### Overview of point defects in crystals that contain oxygen with calculated maximum shift of a host atom, outward shift of the neighbours and defect formation energy

We calculate the maximum shift of a host atom, outward shift of the neighbours and defect formation energy of 6 point defects in crystals that contain oxygen with SevenNet-0+D3(BJ), using SevenNet 0.13.0, and collect the values in the table below.

```
crystal    crystal structure                                      defect  max. shift of a host atom (Å)  mean outward shift of neighbours (Å)  defect formation energy (eV)
Si2GeO6                   C2   O vacancy (site 3 of 3), cell of 35 atoms                          0.427                                  −0.3                          4.55
MgAl2SiO6              P-3m1                Mg vacancy, cell of 39 atoms                          0.169                                   0.2                          9.00
ZnSnO3                   R32   O vacancy (site 1 of 2), cell of 39 atoms                          0.251                                   0.0                          3.78
AlGaO3                   R3c         Ga-on-Al antisite, cell of 40 atoms                          0.064                                   0.1                          3.10
MgSiO3                  C2/m                Si vacancy, cell of 29 atoms                          0.822                                   0.2                         10.93
MgZnO2                  P3m1  Zn vacancy (site 3 of 3), cell of 47 atoms                          0.108                                   0.1                          3.85
```

The table shows a tendency for the defect formation energy to increase along with the maximum shift of a host atom. Counter to this tendency, the defect formation energy of the O vacancy in Si2GeO6 (4.55 eV) is lower than that of the Mg vacancy in MgAl2SiO6 (9.00 eV), even though the maximum shift of a host atom of the O vacancy in Si2GeO6 is larger (0.427 Å vs 0.169 Å). The defect formation energy ranges from 3.10 eV for the Ga-on-Al antisite in AlGaO3 to 10.93 eV for the Si vacancy in MgSiO3.

All defects carry no charge. Their energies assume that atoms are exchanged with the pure elements.